**Crystals that contain sulfur compared by effective hole mass, density and minimum direct gap**

For 12 crystals that contain sulfur we computed the effective hole mass, density and minimum direct gap at the PBEsol level in ABINIT. The results are given in the following table.

\begin{tabular}{lrrrr}
\hline
crystal & structure & hole mass (mₑ) & density (g/cm³) & minimum direct gap (eV) \\
\hline
KAg2PS4 & I-42m & 0.56 & 3.915 & 1.7 \\
MgS & rock salt & 0.48 & 2.686 & 3.7 \\
MgCd5Se4S2 & P3m1 & 0.29 & 5.014 & 0.8 \\
VAlS4 & I-4 & 0.81 & 2.553 & 1.0 \\
BaS & rock salt & 0.52 & 4.385 & 2.1 \\
AlPS4 & I-4 & 0.89 & 2.341 & 2.4 \\
SrS & rock salt & 0.50 & 3.737 & 2.8 \\
GeS2 & I-42d & 0.58 & 3.224 & 2.5 \\
SrMgS2 & R-3m & 0.46 & 3.363 & 3.1 \\
Sc2AlGaS6 & R3 & 0.40 & 3.287 & 1.8 \\
ZnS & P6\_3mc & 0.39 & 4.222 & 2.1 \\
Cd4SeS3 & Pm & 0.26 & 5.073 & 0.8 \\
\hline
\end{tabular}

- There is a tendency for a higher density to come with a smaller effective hole mass, with some exceptions.
- The trend does not hold for BaS and Sc2AlGaS6. The density is 4.385 g/cm³ for BaS and 3.287 g/cm³ for Sc2AlGaS6, while the effective hole mass is 0.52 mₑ for BaS, which is larger than the 0.40 mₑ of Sc2AlGaS6.
- The same happens with KAg2PS4 and MgS. The density of KAg2PS4, at 3.915 g/cm³, is higher than the 2.686 g/cm³ of MgS, but the effective hole mass of KAg2PS4 is larger, at 0.56 mₑ against 0.48 mₑ.
- Looking at the density, Cd4SeS3 comes out on top with 5.073 g/cm³, and AlPS4 comes last with 2.341 g/cm³.
- If we take only the 3 crystals that contain aluminium, the mean density is 2.727 g/cm³. For the rest it is 3.958 g/cm³.

Not every crystal here is known to be makeable. Calculations like these cannot show that, and some exist only on paper.